Films that contain arsenic: band gap and mean nearest-neighbour distance

The table lists 16 films that contain arsenic with their band gap and mean nearest-neighbour distance. Every value comes from my PBE calculations in the unnamed code.

| crystal | crystal structure | film | band gap (eV) | mean nearest-neighbour distance (Å) |
|---|---|---|---|---|
| Ba4Sr8As6O3(100) | – | 7 Å, Ba at the surface | 0.000 | 2.7631 |
| AlIn4Sb3As2(11-20) | R3m | 6.8 Å | 0.355 | 2.6979 |
| In3SbAs2(110) | – | 13 Å, Sb at the surface | 0.266 | 2.6805 |
| AlInBiAs(11-20) | R3m | 15.6 Å | 0.246 | 2.5958 |
| In4CdAs4S(11-20) | R3m | 4.3 Å | 1.534 | 2.5752 |
| In2AsP(110) | I-42d | 4.3 Å | 1.683 | 2.5497 |
| Al3Ga3Sb2As4(010) | Cm | 6.3 Å | 0.000 | 2.5148 |
| TaNb3AsP3(010) | Cm | 8.4 Å | 0.000 | 2.4810 |
| MnCuAs(010) | Pnma | 5.5 Å | 0.000 | 2.4328 |
| Al5As3P2(11-20) | R3m | 8.0 Å | 1.244 | 2.4015 |
| Ga5As4P(11-20) | R3m | 4.0 Å | 1.593 | 2.3946 |
| Al5As2P3(11-20) | R3m | 7.9 Å | 1.287 | 2.3796 |
| AlNi2As(010) | Pmn2_1 | 10.8 Å | 0.000 | 2.3627 |
| CuAsS(010) | Pnma | 3.8 Å | 0.000 | 2.2266 |
| GaInAsN(11-20) | R3m | 3.7 Å | 1.242 | 2.1107 |
| BAs(110) | zinc blende | 8.5 Å | 0.466 | 2.0443 |

In this table, band gap does not follow mean nearest-neighbour distance in any consistent direction. The mean nearest-neighbour distance ranges from 2.0443 Å for BAs(110) up to 2.7631 Å for Ba4Sr8As6O3(100). I find almost equal mean nearest-neighbour distances for Al5As2P3(11-20) and AlNi2As(010), 2.3796 Å and 2.3627 Å, yet the band gap is 1.287 eV for one and 0.000 eV for the other.